The table lists distance to the site's neighbours, change in volume per atom and maximum gap near the Fermi level for 14 point defects in crystals that contain scandium, calculated with r2SCAN+rVV10 in the unnamed plane-wave code.

| crystal | crystal structure | defect | mean distance to neighbours (Å) | change in volume (%) | max. gap near the Fermi level (eV) |
|---|---|---|---|---|---|
| ScInTe3 | Cmc2_1 | Lu-doped, cell of 30 atoms | 3.0193 | 0.909 | 0.756 |
| BaScCuSe3 | Cmcm | 25% Pb | 2.8006 | 5.173 | 0.827 |
| Sc2InN3 | P-3m1 | S-doped, cell of 24 atoms | 2.4283 | 4.248 | 1.213 |
| CaSc2O4 | Cmcm | Cd-doped, cell of 42 atoms | 2.3853 | -0.154 | 3.365 |
| Sc2O3 | C2/m | La-doped, cell of 30 atoms | 2.3762 | 4.320 | 4.102 |
| YScGaN3 | P3m1 | Cd-doped, cell of 24 atoms | 2.3585 | 1.272 | 1.448 |
| ScAlGaInO6 | R3 | Hg-doped, cell of 40 atoms | 2.2368 | 3.528 | 2.662 |
| Sc2Ge2O7 | C2/m | Se-doped, cell of 33 atoms | 2.2157 | 1.686 | 3.733 |
| ScAlInN3 | P-3m1 | Hf-doped, cell of 48 atoms | 2.2066 | 0.242 | 2.016 |
| ScAlBi2O6 | R3 | Ge-doped, cell of 30 atoms | 2.2006 | -0.875 | 1.422 |
| Sc4C3 | I-43d | Sb-doped, cell of 28 atoms | 2.1941 | 1.601 | 0.815 |
| ScAl2In3N6 | P31m | Sn-doped, cell of 36 atoms | 2.0717 | 0.481 | 1.599 |
| ScTaO4 | P2/c | 12.5% Ir | 1.9705 | -0.297 | 2.093 |
| ScGa2InO6 | P-3m1 | Ge-doped, cell of 30 atoms | 1.8661 | 1.002 | 2.539 |

The maximum gap near the Fermi level is largest for La-doped Sc2O3, at 4.102 eV, and smallest for Lu-doped ScInTe3, at 0.756 eV. In this table, distance to the site's neighbours and maximum gap near the Fermi level show no clear relation. Mean maximum gap near the Fermi level: 2.845 eV for the 7 crystals that contain oxygen, 1.239 eV for the rest. Se-doped Sc2Ge2O7 and Hf-doped ScAlInN3 have nearly the same distance to the site's neighbours (2.2157 Å and 2.2066 Å) but clearly different maximum gaps near the Fermi level (3.733 eV and 2.016 eV).